**Debye temperature, density and Poisson's ratio for a set of crystals that contain vanadium**

We have now completed SevenNet-l3i5 calculations in SevenNet 0.13.0 for 16 crystals that contain vanadium, and the table below gives the resulting Debye temperature, density and Poisson's ratio for each of them.

| crystal | structure | elastic Debye temperature (K) | density (g/cm³) | Poisson's ratio |
|---|---|---|---|---|
| V4Co4Si3Ge | P-43m | 357.51 | 6.1 | 0.41 |
| VMn | CsCl type | 379.94 | 7.4 | 0.40 |
| ScVNi2 | P4/mmm | 351.06 | 6.3 | 0.39 |
| ZrHfNb2VN5 | Imm2 | 439.15 | 8.7 | 0.37 |
| TiVN2 | P4/mmm | 616.12 | 5.7 | 0.36 |
| TiV3CoPd3Si4 | Pm | 399.09 | 6.9 | 0.36 |
| VCo2PdSi2 | P2_1/m | 410.73 | 7.4 | 0.36 |
| Ti2VWSi4 | Pmm2 | 426.26 | 6.3 | 0.34 |
| HfVSiC | R3m | 419.81 | 8.3 | 0.33 |
| HfV2MoN4 | P2/m | 520.99 | 9.0 | 0.33 |
| Ti3VO8 | C2/m | 703.92 | 4.2 | 0.32 |
| Nb3VCN3 | P3m1 | 662.24 | 7.5 | 0.31 |
| TiVGe4 | F222 | 365.28 | 6.9 | 0.30 |
| TaVC2 | P4/mmm | 587.43 | 10.2 | 0.29 |
| TiVC2 | Fd-3m | 845.18 | 5.3 | 0.25 |
| VMn3N | Pm-3m | 574.55 | 7.5 | 0.22 |

As far as this table shows, the Poisson's ratio and the density vary independently of each other.